### Table of elastic constant C11 and mean nearest-neighbour distance for crystals that contain titanium

The elastic constant C11 and mean nearest-neighbour distance in this table were calculated for 6 crystals that contain titanium with PBE. The calculations were run in VASP.

| crystal | structure | C11 (GPa) | mean nearest-neighbour distance (Å) |
|---|---|---|---|
| TiAl | P4/mmm | 197 | 2.824 |
| BaSrTi2O6 | Fm-3m | 295 | 2.160 |
| Ti2NCl | P-6m2 | 301 | 2.271 |
| CaTi2SnO6 | P4/mmm | 308 | 2.110 |
| MgTiB2O6 | R-3 | 330 | 1.523 |
| TiWN | P3m1 | 457 | 2.095 |

Among these crystals, TiAl has the largest mean nearest-neighbour distance, at 2.824 Å, and MgTiB2O6 the smallest, at 1.523 Å. In general, the mean nearest-neighbour distance tends to be smaller where the elastic constant C11 is higher, though not in every case. Not every pair follows the pattern. For Ti2NCl and BaSrTi2O6, the elastic constants C11 are 301 GPa and 295 GPa, so Ti2NCl has the higher elastic constant C11, yet the mean nearest-neighbour distances are 2.271 Å and 2.160 Å, and the mean nearest-neighbour distance of Ti2NCl is the larger one.